### Computed densities of states near the Fermi level of crystals of three elements

Below you will find densities of states near the Fermi level of 9 crystals of three elements. The numbers come from RPBE calculations run in GPAW. All structures used here come from an earlier relaxation with PBEsol. Unlike the other columns, mean atomic mass follows from the chemical formula alone.

| crystal | structure | DOS within 0.2 eV of the Fermi level (states/eV per atom) | mean atomic mass (u) |
|---|---|---|---|
| NiSbTe4 | P2/m | 0.586 | 115 |
| CoCu2Pt | P4mm | 0.641 | 95 |
| SrAg2Si2 | I4/mmm | 0.290 | 72 |
| Co3PtSi4 | R3 | 0.431 | 61 |
| WMo2Si6 | Immm | 0.083 | 60 |
| Co2PtSi6 | Immm | 0.278 | 53 |
| Ti2SiGe | C2/m | 0.519 | 49 |
| TaCrP8 | C2 | 0.255 | 48 |
| Ga2PN | P3m1 | 0.075 | 46 |

The density of states near the Fermi level is highest for CoCu2Pt, at 0.641 states/eV per atom, and lowest for Ga2PN, at 0.075 states/eV per atom. Sorting by density of states near the Fermi level mostly sorts by mean atomic mass as well: crystals with a higher density of states near the Fermi level generally show a higher mean atomic mass. Compare Ti2SiGe with SrAg2Si2: Ti2SiGe has the higher density of states near the Fermi level, 0.519 states/eV per atom against 0.290 states/eV per atom, and still its mean atomic mass is lower, 49 u against 72 u.